Lattice parameter a and elastic constant C13 of crystals of the CdI2 type that contain selenium

Listed here are 7 crystals of the CdI2 type that contain selenium with their lattice parameter a and elastic constant C13, calculated at the PBE+D3(BJ) level using the unnamed plane-wave code.

```
crystal	a (Å)	C13 (GPa)
VSe2	3.2938	15.24
NbSe2	3.4254	18.44
TaSe2	3.4389	16.67
TiSe2	3.4815	17.76
GeSe2	3.5996	23.85
HfSe2	3.7174	8.59
SnSe2	3.8400	17.79
```

I find no clear connection between the elastic constant C13 and the lattice parameter a of these crystals. No consistent trend in elastic constant C13 appears along VSe2 15.24 GPa, NbSe2 18.44 GPa, TaSe2 16.67 GPa, even though only one element changes down a group.